# Electron affinity and ionisation energy of films with (001) faces

The values of electron affinity and ionisation energy shown here for 8 films with (001) faces were obtained from calculations with PBE, run in ABINIT.

```
crystal       crystal structure              film  electron affinity (eV)  ionisation energy (eV)
KBr(001)              rock salt            16.8 Å                   1.556                   5.705
MgO(001)              rock salt             4.2 Å                   1.975                   5.288
TlI(001)              rock salt             3.6 Å                   2.603                   5.307
ScN(001)              rock salt             9.0 Å                   3.425                   3.531
Si(001)                 diamond  13.7 Å, H-capped                   3.893                   4.929
TiGe2O6(001)                 C2            17.6 Å                   4.216                   8.136
AgBr(001)             rock salt             8.8 Å                   4.571                   5.489
V4GaS8(001)               F-43m             4.9 Å                   5.107                   5.204
```

Among these crystals, V4GaS8(001) has the largest electron affinity, 5.107 eV, and KBr(001) has the smallest, 1.556 eV. Within this set, there is no evident tendency linking ionisation energy with electron affinity. MgO(001) and V4GaS8(001) have nearly the same ionisation energy (5.288 eV and 5.204 eV), yet their electron affinities differ clearly: 1.975 eV and 5.107 eV.